Table of density and mean nearest-neighbour distance: crystals of space group I4/mcm

For 14 crystals of space group I4/mcm, density and mean nearest-neighbour distance were calculated with PET-OMAD-S, using UPET. The table gives the results.

```
crystal	density (g/cm³)	mean nearest-neighbour distance (Å)
K3ZnH5	2.069	2.123
NaInTe2	5.447	2.988
AlInTe2	5.703	2.818
V5SiB2	5.788	2.168
Ti2Fe	5.826	2.492
GaTlS2	6.125	2.503
InSbSe2	6.195	2.909
Y5Ni2Bi	6.611	2.893
Ti5CoSb2	6.724	2.575
Cr2B	6.965	2.155
Mn2B	7.863	2.105
Zr2Rh	8.248	2.774
W5Ge3	15.757	2.554
CuIr2	18.512	2.388
```

CuIr2 has the highest density in the table, 18.512 g/cm³. K3ZnH5 has the lowest, 2.069 g/cm³. No clear link between mean nearest-neighbour distance and density appears here. Ti5CoSb2 and W5Ge3 have nearly the same mean nearest-neighbour distance, 2.575 Å and 2.554 Å. Their density differs clearly: 6.724 g/cm³ against 15.757 g/cm³.